Computed volume per atom, band gap and minimum optical phonon frequency for crystals that contain iodine

The table lists the volume per atom, band gap and minimum optical phonon frequency of 9 crystals that contain iodine, which we calculate with optB88-vdW in CP2K.

```json
[
  {"crystal": "CsRbICl", "structure": "P4mm", "volume per atom (Å³)": 47.452, "band gap (eV)": 4.021, "min. optical phonon at Γ (cm⁻¹)": 16.8},
  {"crystal": "CsRbIBr", "structure": "P4/mmm", "volume per atom (Å³)": 50.130, "band gap (eV)": 3.736, "min. optical phonon at Γ (cm⁻¹)": 32.0},
  {"crystal": "La2I3Cl3", "structure": "Amm2", "volume per atom (Å³)": 32.592, "band gap (eV)": 1.921, "min. optical phonon at Γ (cm⁻¹)": 54.0},
  {"crystal": "CsGeI2Br", "structure": "Pmmm", "volume per atom (Å³)": 40.063, "band gap (eV)": 1.691, "min. optical phonon at Γ (cm⁻¹)": -102.2},
  {"crystal": "Ge3I4Br2", "structure": "P-3m1", "volume per atom (Å³)": 35.244, "band gap (eV)": 1.018, "min. optical phonon at Γ (cm⁻¹)": -26.9},
  {"crystal": "ScPbAsI2", "structure": "P-6m2", "volume per atom (Å³)": 41.739, "band gap (eV)": 0.759, "min. optical phonon at Γ (cm⁻¹)": -93.4},
  {"crystal": "KScI2N2", "structure": "P4/mbm", "volume per atom (Å³)": 30.730, "band gap (eV)": 0.000, "min. optical phonon at Γ (cm⁻¹)": -69.6},
  {"crystal": "InPbAsI2", "structure": "P-6m2", "volume per atom (Å³)": 43.303, "band gap (eV)": 0.000, "min. optical phonon at Γ (cm⁻¹)": -107.5},
  {"crystal": "PbBiAsI2", "structure": "P-6m2", "volume per atom (Å³)": 46.508, "band gap (eV)": 0.000, "min. optical phonon at Γ (cm⁻¹)": -49.9}
]
```

With 54.0 cm⁻¹, La2I3Cl3 tops the table in minimum optical phonon frequency, and InPbAsI2 comes last with −107.5 cm⁻¹. Crystals with a higher minimum optical phonon frequency tend to have a larger band gap as well, although the trend is not strict. The tendency does not hold for PbBiAsI2 and CsGeI2Br. With a minimum optical phonon frequency of −49.9 cm⁻¹, PbBiAsI2 exceeds CsGeI2Br (−102.2 cm⁻¹) in this respect, but its band gap of 0.000 eV is smaller than that of CsGeI2Br, which is 1.691 eV. Averaged over the 3 crystals that contain lead, the minimum optical phonon frequency is −83.6 cm⁻¹, compared with −16.0 cm⁻¹ for the rest. A negative frequency in this table stands for an imaginary mode and indicates that the crystal is not stable in the structure considered.